**The maximum gap near the Fermi level and distance to the site's neighbours of iodine-doped crystals that contain sulfur, calculated**

This table holds maximum gap near the Fermi level and distance to the site's neighbours of 15 iodine-doped crystals that contain sulfur, all worked out by calculation in VASP with PBEsol.

| crystal | crystal structure | defect | max. gap near the Fermi level (eV) | mean distance to neighbours (Å) |
|---|---|---|---|---|
| SrS | rock salt | I-doped, cell of 32 atoms | 2.251 | 3.1817 |
| Cd3TeS2 | Cmc2_1 | I-doped, cell of 36 atoms | 0.894 | 3.0347 |
| Cd2SeS | P-4m2 | I-doped, cell of 24 atoms | 0.691 | 2.9897 |
| HfS2 | – | I-doped, sheet, cell of 36 atoms | 1.091 | 2.9867 |
| Cd4TeSeS2 | I-42m | I-doped, cell of 32 atoms | 0.508 | 2.9817 |
| InS | – | I-doped, sheet, cell of 36 atoms | 1.729 | 2.9689 |
| Mg2SeS | P-4m2 | I-doped, cell of 32 atoms | 2.449 | 2.9478 |
| MgZn5Te3S3 | P3m1 | I-doped, cell of 36 atoms | 0.416 | 2.8562 |
| AgGaS2 | I-42d | I-doped, cell of 32 atoms | 0.799 | 2.8342 |
| Zn2TeS | P3m1 | I-doped, cell of 32 atoms | 0.481 | 2.7974 |
| WSeS | – | I-doped, sheet, cell of 36 atoms | 1.443 | 2.7903 |
| Zn4TeSe2S | Pmm2 | I-doped, cell of 32 atoms | 0.988 | 2.7802 |
| ZnS | zinc blende | I-doped, cell of 32 atoms | 1.899 | 2.7733 |
| Zn2SeS | P3m1 | I-doped, cell of 32 atoms | 1.401 | 2.7667 |
| Ga2TeSO | Imm2 | I-doped, cell of 30 atoms | 1.337 | 2.7030 |

The maximum gap near the Fermi level and the distance to the site's neighbours appear unrelated across this table.